**Crystals that contain yttrium: band gap and mean nearest-neighbour distance**

For 9 crystals that contain yttrium, PBE calculations in VASP yield the band gap and mean nearest-neighbour distance shown in the table. The formula alone sets the mean atomic mass, so this column is not a calculated result. Some of these crystals exist only on paper, and calculations of this kind do not show whether all of them can be made.

```json
[
  {"crystal": "Y2ScAl3N6", "structure": "Pmmm", "mean atomic mass (u)": 32.31, "band gap (eV)": 0.8, "mean nearest-neighbour distance (Å)": 2.226},
  {"crystal": "Y3ScAl6In2N12", "structure": "P31m", "mean atomic mass (u)": 36.30, "band gap (eV)": 1.8, "mean nearest-neighbour distance (Å)": 1.978},
  {"crystal": "YAlGaN3", "structure": "P2_1", "mean atomic mass (u)": 37.94, "band gap (eV)": 2.5, "mean nearest-neighbour distance (Å)": 1.971},
  {"crystal": "La2YAl3O9", "structure": "Cmmm", "mean atomic mass (u)": 39.44, "band gap (eV)": 3.2, "mean nearest-neighbour distance (Å)": 2.037},
  {"crystal": "YNbO4", "structure": "P2/c", "mean atomic mass (u)": 40.97, "band gap (eV)": 3.4, "mean nearest-neighbour distance (Å)": 1.978},
  {"crystal": "YTaO4", "structure": "I4_1md", "mean atomic mass (u)": 55.64, "band gap (eV)": 3.3, "mean nearest-neighbour distance (Å)": 2.019},
  {"crystal": "YAlGe", "structure": "Cmcm", "mean atomic mass (u)": 62.84, "band gap (eV)": 0.0, "mean nearest-neighbour distance (Å)": 2.804},
  {"crystal": "LaYRu6B4", "structure": "P6/mmm", "mean atomic mass (u)": 73.12, "band gap (eV)": 0.0, "mean nearest-neighbour distance (Å)": 2.338},
  {"crystal": "YAuGe", "structure": "P6_3mc", "mean atomic mass (u)": 119.50, "band gap (eV)": 0.0, "mean nearest-neighbour distance (Å)": 2.764}
]
```

Averaged over the 3 crystals that contain oxygen, the band gap is 3.3 eV. The other crystals average 0.8 eV. In general, where the band gap is larger, the mean nearest-neighbour distance is smaller. One exception is La2YAl3O9 compared with Y3ScAl6In2N12. Its band gap is larger (3.2 eV against 1.8 eV), while its mean nearest-neighbour distance is larger (2.037 Å against 1.978 Å).